## Sheets that contain titanium: density of states near the Fermi level and work function

This page lists the density of states near the Fermi level and work function of 7 sheets that contain titanium. I calculated all values with r2SCAN in VASP 6.6.1. Structure relaxation was done earlier with PBE+D3(BJ), and I kept those structures here.

| crystal | form | DOS within 0.2 eV of the Fermi level (states/eV per atom) | work function (eV) |
|---|---|---|---|
| TiBrO | single layer | 0.527 | 4.9 |
| TiSnSe4 | single layer | 0.184 | 5.8 |
| TiS2 | 4 layers | 0.085 | 5.9 |
| TiSnSe2S2 | 2 layers | 0.190 | 6.1 |
| Hf2TiTe3Se3 | single layer | 0.203 | 5.0 |
| TiSn2Se6 | single layer | 0.175 | 5.8 |
| TiBr3 | 2 layers | 0.738 | 5.2 |

Sorting by work function puts the crystals roughly, but not exactly, in order of falling density of states near the Fermi level. One exception is TiSnSe2S2: its work function is larger than that of TiSn2Se6 (6.1 eV against 5.8 eV), yet its density of states near the Fermi level is higher (0.190 states/eV per atom against 0.175 states/eV per atom). The 3 crystals that contain tin have a mean work function of 5.9 eV. The others average 5.2 eV.